For 10 films with (11-20) faces we calculated the band gap and ionisation energy with HISS, using the unnamed code, and the results are collected in the table below. Before the calculations, the structures were relaxed with a different method, r2SCAN.

```
crystal            crystal structure    film  band gap (eV)  ionisation energy (eV)
GaInF6(11-20)                    R-3   5.2 Å          7.276                    12.3
MnNiF6(11-20)                    R-3   9.9 Å          0.791                     9.8
CuSiAsS(11-20)                   R3m   9.4 Å          1.244                     6.0
Al3GaP2N2(11-20)                P3m1   8.7 Å          2.326                     5.8
Al3InBAs5(11-20)                 R3m   7.9 Å          1.839                     5.8
Ga4BSb2As3(11-20)                R3m   4.0 Å          2.179                     5.7
Ca2SF2(11-20)                  P-3m1   9.7 Å          4.296                     5.5
MgZn2N2(11-20)                 P-3m1   6.6 Å          2.314                     5.3
PbTe(11-20)                NiAs type  13.5 Å          1.047                     4.9
ZnMoN2(11-20)               P6_3/mmc   5.8 Å          1.081                     4.4
```

Across this set, knowing the ionisation energy of a crystal says little about its band gap.